**Mean nearest-neighbour distance and maximum atomic spin moment for films that contain vanadium: calculated values**

We computed mean nearest-neighbour distance and maximum atomic spin moment with PBEsol in VASP for 9 films that contain vanadium, and the table gives the results.

```
crystal	crystal structure	film	mean nearest-neighbour distance (Å)	max. spin moment of an atom (μB)
VC(11-20)	WC type	9.8 Å	2.0120	0.418
Ti2V2CN(100)	C2/m	6.8 Å	1.9765	0.812
VSi2(0001)	–	8 Å, V at the surface	2.4665	0.927
VFe(110)	CsCl type	16.1 Å	2.4150	0.947
V2Mo3Si10(100)	–	8 Å, V at the surface	2.5394	1.064
VNi2SiGe2(110)	–	8 Å, V at the surface	2.3357	1.591
VGaSb(0001)	P3_112	9.3 Å	2.6490	1.775
VAu4(110)	I4/m	9.1 Å	2.7435	1.934
VCrSe2(10-10)	P-3m1	6.3 Å	2.4523	3.173
```

- If you compare crystals two at a time, the one with the larger mean nearest-neighbour distance mostly also has the larger maximum atomic spin moment.
- The tendency does not hold for VSi2(0001) compared with VNi2SiGe2(110). Although the mean nearest-neighbour distance of VSi2(0001) is larger, at 2.4665 Å against 2.3357 Å, its maximum atomic spin moment of 0.927 μB is smaller than the 1.591 μB of VNi2SiGe2(110).
- For VSi2(0001) the mean nearest-neighbour distance is 2.4665 Å, for VCrSe2(10-10) it is 2.4523 Å, which is nearly the same. The maximum atomic spin moment, however, is 0.927 μB for VSi2(0001) and 3.173 μB for VCrSe2(10-10).